**Calculated distance to the site's neighbours, substitution energy and change in volume per atom for scandium-doped crystals**

For 10 scandium-doped crystals, the distance to the site's neighbours, substitution energy and change in volume per atom were computed at the MACE-MPA-0 level with MACE. The table gives the results.

```
crystal    crystal structure                      defect  mean distance to neighbours (Å)  substitution energy (eV)  change in volume (%)
CaIn2O4               spinel  Sc-doped, cell of 28 atoms                            2.066                    −0.645                  −1.1
Ga3InO6                   R3  Sc-doped, cell of 40 atoms                            2.139                    −4.800                  −0.6
TiAl                 WC type  Sc-doped, cell of 36 atoms                            2.927                     0.315                   1.1
HfTi2C3                P-3m1  Sc-doped, cell of 24 atoms                            2.295                     1.033                  −0.2
LaYAl2O6                 R32  Sc-doped, cell of 40 atoms                            2.139                     1.067                  −0.6
TiSi                    Cmmm  Sc-doped, cell of 32 atoms                            2.816                     0.183                   0.9
YAlO3                   Imma  Sc-doped, cell of 40 atoms                            2.183                     0.702                  −0.6
SrHfSb4                 Aem2  Sc-doped, cell of 24 atoms                            3.135                    −0.855                   0.9
Au                       fcc  Sc-doped, cell of 27 atoms                            2.925                    −2.465                   0.3
LaCeTa2S2               P4mm  Sc-doped, cell of 24 atoms                            2.717                     0.291                  −2.4
```

In most pairs of crystals, the one with the larger distance to the site's neighbours also has the larger change in volume per atom. An exception appears between Sc-doped LaCeTa2S2 (distance to the site's neighbours 2.717 Å, change in volume per atom −2.4 %) and Sc-doped Ga3InO6 (distance to the site's neighbours 2.139 Å, change in volume per atom −0.6 %). The distance to the site's neighbours is larger for Sc-doped LaCeTa2S2, but its change in volume per atom is smaller. Sc-doped TiAl reaches the largest change in volume per atom in the table (1.1 %), while Sc-doped LaCeTa2S2 has the smallest (−2.4 %). The 3 crystals that contain titanium have a mean change in volume per atom of 0.6 %, the others one of −0.6 %.

Defect energies are given for neutral defects, with atoms exchanged with the pure elements.